# Crystals of three elements: Young's modulus and effective hole mass

Listed here are 9 crystals of three elements together with their Young's modulus and effective hole mass, each obtained from a PBEsol calculation in Quantum ESPRESSO 7.5.

```
crystal	Young's modulus (GPa)	hole mass (mₑ)
Al2SbAs (P3m1)	82.3	0.22
Sc3In2N5 (I4/mmm)	314.2	0.52
Zn4SeS3 (P-43m)	86.3	0.32
Al4SbAs3 (P-43m)	92.0	0.20
KYTe2 (R-3m)	46.3	0.31
HfSO (P2_13)	162.7	0.59
YGaN2 (R-3m)	129.7	0.67
In2CdSe4 (I-4)	39.8	0.21
SrZnO2 (R-3m)	39.2	1.33
```

In this table, the Young's modulus and the effective hole mass show no clear relation to each other. Of all entries, SrZnO2 has the lowest Young's modulus at 39.2 GPa, and Sc3In2N5 the highest at 314.2 GPa.